**Calculated electron affinity and band gap of single layers that contain bromine**

What follows is a table of 16 single layers that contain bromine together with their electron affinity and band gap. The values are not measured but calculated, using PBEsol as implemented in SIESTA.

| crystal | electron affinity (eV) | band gap (eV) |
|---|---|---|
| Mg2Br3Cl | 2.14 | 5.174 |
| MgBr2 | 2.22 | 5.107 |
| Mg4IBr7 | 2.24 | 4.617 |
| Mg4I3Br5 | 2.42 | 4.008 |
| Mg4I5Br3 | 2.70 | 3.720 |
| Zn2Br3Cl | 3.23 | 3.739 |
| Cd2Br3Cl | 3.63 | 3.590 |
| NbS2Br2 | 4.07 | 1.469 |
| HfBrN | 4.09 | 1.986 |
| SnPbI2Br2 | 4.14 | 2.071 |
| BiBr3 | 4.27 | 2.964 |
| SnPbBr4 | 4.28 | 2.242 |
| ZrBrN | 4.66 | 1.686 |
| GeBrN | 4.85 | 1.512 |
| SnBrN | 4.92 | 1.312 |
| CrCoS2Br2 | 5.39 | 0.000 |

The band gap and the electron affinity tend to run in opposite directions: where the band gap is larger, the electron affinity is mostly smaller. A departure from this tendency is seen for SnPbBr4 and NbS2Br2. Of the two, SnPbBr4 has the larger band gap, 2.242 eV compared with 1.469 eV, whereas its electron affinity, 4.28 eV, is larger than the 4.07 eV of NbS2Br2. Among these crystals the electron affinity is largest for CrCoS2Br2, at 5.39 eV, and smallest for Mg2Br3Cl, at 2.14 eV. The 5 crystals that contain magnesium have a mean electron affinity of 2.34 eV, whereas the others average 4.32 eV.